We calculate the defect formation energy and gap between filled and empty levels of 6 point defects in crystals that contain phosphorus with r2SCAN, using GPAW, and collect the values in the table below.

| crystal | crystal structure | defect | defect formation energy (eV) | gap between filled and empty levels (eV) |
|---|---|---|---|---|
| Al4As3P | Pmm2 | As-on-P antisite, cell of 32 atoms | 0.2 | 1.696 |
| AlP | wurtzite | P-on-Al antisite, cell of 36 atoms | 1.9 | 0.672 |
| Al3InSb2AsP | Pmm2 | In-on-P antisite, cell of 32 atoms | 2.6 | 0.000 |
| In3SbAsP | Pm | As vacancy (site 2 of 2), cell of 23 atoms | 2.6 | 0.000 |
| Al4AsP3 | Pm | P vacancy (site 1 of 3), cell of 31 atoms | 4.9 | 0.245 |
| B6P | R-3m | P-on-B antisite (next to 5 B and 1 P), cell of 28 atoms | 5.1 | 0.000 |

Where the gap between filled and empty levels is larger, the defect formation energy is mostly lower. The P vacancy in Al4AsP3 and the In-on-P antisite in Al3InSb2AsP go against this tendency: the P vacancy in Al4AsP3 has the larger gap between filled and empty levels (0.245 eV against 0.000 eV), yet its defect formation energy is higher (4.9 eV against 2.6 eV).

The energies given are for neutral defects whose atoms are exchanged with the pure elements.